Mean nearest-neighbour distance, Young's modulus and density across crystals of 5 elements

Using UPET with PET-OMat-S, we computed the mean nearest-neighbour distance, Young's modulus and density of 17 crystals of 5 elements. The table summarizes the results. The mean atomic mass column is taken from the formulas rather than computed.

```
crystal         structure  mean nearest-neighbour distance (Å)  Young's modulus (GPa)  mean atomic mass (u)  density (g/cm³)
CsKBa4As2Br4         Imm2                                3.363                     26                    99              4.0
Mg2Cd2Te2SeS         Pmm2                                2.637                     39                    80              4.3
In8CdHgSb8Se2          Cm                                2.803                     43                   118              5.5
Li2Ag2Sn2SbAs3       Fmm2                                2.681                     45                    81              5.4
ZnBeCd3Te4Se         C222                                2.612                     49                   100              5.4
Al2GaIn3Sb3As3       P31m                                2.649                     56                    88              4.9
ZnInCdCuS4            I-4                                2.387                     67                    61              4.5
Al3Ga4InSb6As2         Pm                                2.611                     71                    85              4.8
AlGa3In2SbAs5          Cm                                2.547                     73                    80              5.0
AlGaInSbAs2          Pmm2                                2.576                     73                    81              4.8
ZrHfTiMoO8             P2                                2.008                    117                    45              5.6
Ta2Nb2Sb3As4P          Cm                                2.673                    174                   104              8.7
Zn3SiGe2C3S3         P31c                                2.074                    176                    42              4.6
Al5GaAsPN4             P3                                1.994                    182                    31              3.6
ScAl2Ga2InN6           Cm                                1.961                    200                    36              4.8
Sc2Al2GaInN6           P1                                2.095                    257                    34              5.4
HfTiNbRuN4           P2/m                                2.177                    271                    60              9.3
```

In this set, the Young's modulus is highest for HfTiNbRuN4 (271 GPa) and lowest for CsKBa4As2Br4 (26 GPa). On the whole, entries whose mean nearest-neighbour distance is larger show a lower Young's modulus. Despite a mean nearest-neighbour distance of 2.673 Å, larger than the 2.387 Å of ZnInCdCuS4, Ta2Nb2Sb3As4P has a Young's modulus of 174 GPa, which is higher than the 67 GPa of ZnInCdCuS4. With almost equal mean nearest-neighbour distances, 2.681 Å for Li2Ag2Sn2SbAs3 and 2.673 Å for Ta2Nb2Sb3As4P, the two still differ clearly in Young's modulus: 45 GPa against 174 GPa.